Calculated values of the density of states at the Fermi level, mean nearest-neighbour distance and density are reported for 6 crystals that contain niobium. The unnamed code was used throughout, with PBE as the method. Unlike the other columns, the mean atomic mass needs no calculation. The formula gives it.

```
crystal          DOS at the Fermi level (states/eV per atom)  mean atomic mass (u)  mean nearest-neighbour distance (Å)  density (g/cm³)
TaNb (Cmmm)                                             1.43                   137                                2.868           12.482
NbBiSe4 (Cmmm)                                          0.25                   103                                2.634            5.943
NbMn (Cmmm)                                             1.17                    74                                2.583            8.393
Zr2NbC3 (P-3m1)                                         0.29                    52                                2.300            6.951
NbSiC2 (P-4m2)                                          0.66                    36                                1.974            4.820
TiNbMn2O6 (R3)                                          0.42                    35                                1.983            5.078
```

In this set, TaNb has the highest density: 12.482 g/cm³. NbSiC2 lies at the other end, with 4.820 g/cm³. The density and the mean nearest-neighbour distance tend to rise together in this table. A crystal with a higher density will most often have a larger mean nearest-neighbour distance. A few may break the pattern. Here is a case that breaks the rule. NbMn has a density of 8.393 g/cm³, NbBiSe4 one of 5.943 g/cm³. So the density is higher for NbMn. Its mean nearest-neighbour distance is 2.583 Å, though, and that is smaller than 2.634 Å for NbBiSe4.